The table lists the lattice parameter a, density and Fermi velocity of 16 crystals of space group P3m1 that contain carbon, calculated with LDA in VASP. We obtain the mean atomic mass from the formula, not from the calculations.

| crystal | a (Å) | density (g/cm³) | mean atomic mass (u) | mean Fermi velocity (×10⁵ m/s) |
|---|---|---|---|---|
| Si3C | 3.3510 | 2.8 | 24.1 | 5.607 |
| TiMoCN | 2.8912 | 7.4 | 42.5 | 3.160 |
| NbVC | 2.9816 | 7.2 | 52.0 | 2.429 |
| VMoC | 2.9408 | 7.8 | 53.0 | 4.759 |
| Ge3C | 3.5747 | 5.8 | 57.5 | 4.723 |
| TaSiC2 | 3.1828 | 8.1 | 58.3 | 3.316 |
| Nb2GeC | 3.1557 | 6.9 | 67.6 | 2.734 |
| Mo2GeC | 3.1994 | 7.9 | 69.1 | 1.558 |
| HfNbCN | 3.0824 | 11.2 | 74.4 | 4.900 |
| ZrTaCN | 3.0465 | 10.7 | 74.5 | 2.967 |
| TaNbCN | 2.9730 | 11.4 | 75.0 | 3.796 |
| HfMoCO | 2.9426 | 11.5 | 75.6 | 2.483 |
| HfMoPC | 3.1025 | 10.0 | 79.4 | 3.315 |
| HfMoAsC | 3.1293 | 10.8 | 90.3 | 3.395 |
| HfTaCN | 3.0295 | 14.1 | 96.4 | 3.273 |
| VSnPbC | 3.4278 | 8.2 | 97.2 | 2.336 |

The density peaks at 14.1 g/cm³ for HfTaCN and bottoms out at 2.8 g/cm³ for Si3C. A higher mean atomic mass tends to go with a higher density. VSnPbC breaks the pattern relative to TaNbCN. Its mean atomic mass is higher (97.2 u against 75.0 u), and still its density is lower (8.2 g/cm³ against 11.4 g/cm³). The volume per atom explains the result. For VSnPbC it is 19.77 Å³, for TaNbCN only 10.89 Å³. This difference more than makes up for the heavier atoms of VSnPbC, so VSnPbC has the lower density. The mean density is 11.5 g/cm³ for the 5 crystals that contain hafnium and 7.7 g/cm³ for all others. HfTaCN and VSnPbC have nearly the same mean atomic mass (96.4 u and 97.2 u) but clearly different densities (14.1 g/cm³ and 8.2 g/cm³).

Such calculations leave open whether all these crystals can be made, and several of them exist only as calculated structures.